Calculated lattice parameter a, elastic constant C12 and Young's modulus of crystals with the zinc-blende structure

This table holds calculated lattice parameter a, elastic constant C12 and Young's modulus for 7 crystals with the zinc-blende structure. The calculations used PBE+D3 as implemented in GPAW 26.7.0.

| crystal | a (Å) | C12 (GPa) | Young's modulus (GPa) |
|---|---|---|---|
| GaP | 5.51 | 59.69 | 123 |
| CuBr | 5.64 | 48.91 | 31 |
| ZnSe | 5.66 | 53.51 | 74 |
| GaAs | 5.73 | 47.95 | 101 |
| LiBr | 5.79 | 21.03 | 18 |
| CdSe | 6.10 | 45.61 | 39 |
| HgSe | 6.17 | 44.60 | 32 |

For GaP the Young's modulus is 123 GPa, the highest Young's modulus listed. For LiBr it is 18 GPa, the lowest Young's modulus listed. A higher Young's modulus mostly goes with a higher elastic constant C12 in this table. One case against the trend: for CdSe the Young's modulus is 39 GPa and the elastic constant C12 is 45.61 GPa, for CuBr the Young's modulus is 31 GPa and the elastic constant C12 is 48.91 GPa. The higher Young's modulus here comes with the lower elastic constant C12. Down the group, in the series ZnSe 74 GPa, CdSe 39 GPa, HgSe 32 GPa, the Young's modulus decreases step by step.